**Crystals of space group Cm: mean nearest-neighbour distance and density**

The table lists the mean nearest-neighbour distance and density of 12 crystals of space group Cm, calculated with SevenNet-l3i5 in SevenNet. The column of mean atomic mass is taken from the formula alone.

| crystal | mean atomic mass (u) | mean nearest-neighbour distance (Å) | density (g/cm³) |
|---|---|---|---|
| Si2GePb5 | 145.60 | 2.783 | 6.9 |
| CoNiPt2 | 126.95 | 2.576 | 15.7 |
| Ta2W2Mo2As5P | 110.59 | 2.549 | 11.0 |
| ZrCu | 77.39 | 2.661 | 7.3 |
| Ta2O5 | 63.13 | 1.950 | 7.9 |
| Al3AgSn | 61.51 | 2.819 | 5.3 |
| RbLaZrHfO6 | 59.01 | 2.199 | 6.7 |
| WSnO5 | 54.65 | 1.954 | 6.8 |
| ZrSiSn2O8 | 40.39 | 1.812 | 2.5 |
| ScAlGa2N4 | 33.43 | 2.078 | 5.6 |
| Si5SnC6 | 27.60 | 1.914 | 4.0 |
| Si3C | 24.07 | 1.971 | 2.6 |

The mean nearest-neighbour distance ranges from 1.812 Å for ZrSiSn2O8 to 2.819 Å for Al3AgSn. Broadly, mean nearest-neighbour distance and mean atomic mass rise together, so a larger mean nearest-neighbour distance usually means a higher mean atomic mass. The trend fails for Al3AgSn against CoNiPt2. With the larger mean nearest-neighbour distance (2.819 Å against 2.576 Å), Al3AgSn has the lower mean atomic mass (61.51 u against 126.95 u). The same holds for ScAlGa2N4 relative to Ta2O5: with 2.078 Å against 1.950 Å, ScAlGa2N4 has the larger mean nearest-neighbour distance, and its mean atomic mass is nevertheless lower, at 33.43 u against 63.13 u. The mean nearest-neighbour distance hardly separates Si2GePb5 (2.783 Å) from Al3AgSn (2.819 Å), but the mean atomic mass does: 145.60 u against 61.51 u.